### Data on mean nearest-neighbour distance, electron affinity, ionisation energy and band gap for single layers

This table contains calculated mean nearest-neighbour distance, electron affinity, ionisation energy and band gap for 17 single layers. Method: vdW-DF-cx. Program: SIESTA 5.4.2.

| crystal | mean nearest-neighbour distance (Å) | electron affinity (eV) | ionisation energy (eV) | band gap (eV) |
|---|---|---|---|---|
| AlCl3 | 2.35 | 2.418 | 7.831 | 5.41 |
| YCl3 | 2.64 | 3.408 | 8.300 | 4.89 |
| BN | 1.46 | 1.459 | 6.007 | 4.55 |
| LaIO | 2.75 | 3.192 | 6.626 | 3.43 |
| CdPb2Br6 | 2.86 | 3.542 | 6.718 | 3.18 |
| AlN | 1.81 | 2.456 | 5.534 | 3.08 |
| LaI3 | 3.17 | 3.771 | 6.755 | 2.98 |
| CdI2 | 3.00 | 3.603 | 6.089 | 2.49 |
| GaN | 1.86 | 3.031 | 5.363 | 2.33 |
| SnI2 | 3.20 | 3.465 | 5.704 | 2.24 |
| WMoS4 | 2.41 | 4.043 | 5.870 | 1.83 |
| GaTe | 2.58 | 3.666 | 5.248 | 1.58 |
| Bi2TeSe2 | 2.96 | 4.788 | 5.987 | 1.20 |
| Sc2Ge2S5 | 2.60 | 4.922 | 5.994 | 1.07 |
| BP | 1.88 | 4.221 | 5.168 | 0.95 |
| MnBi2Te4 | 2.99 | 3.999 | 4.839 | 0.84 |
| GeSnSe4 | 2.64 | 5.661 | 5.947 | 0.29 |

- Crystals with a larger band gap tend to have a higher ionisation energy.
- Against the trend, AlN, although its band gap (3.08 eV) is larger than that of Sc2Ge2S5 (1.07 eV), has an ionisation energy of 5.534 eV, which is lower than the 5.994 eV of Sc2Ge2S5.
- The comparison of GaTe with GeSnSe4 is also not in line with the tendency: GaTe has the larger band gap of the two (1.58 eV for GaTe, 0.29 eV for GeSnSe4), and nevertheless its ionisation energy is lower (5.248 eV for GaTe, 5.947 eV for GeSnSe4).
- Across the table, the ionisation energy ranges from 4.839 eV for MnBi2Te4 to 8.300 eV for YCl3.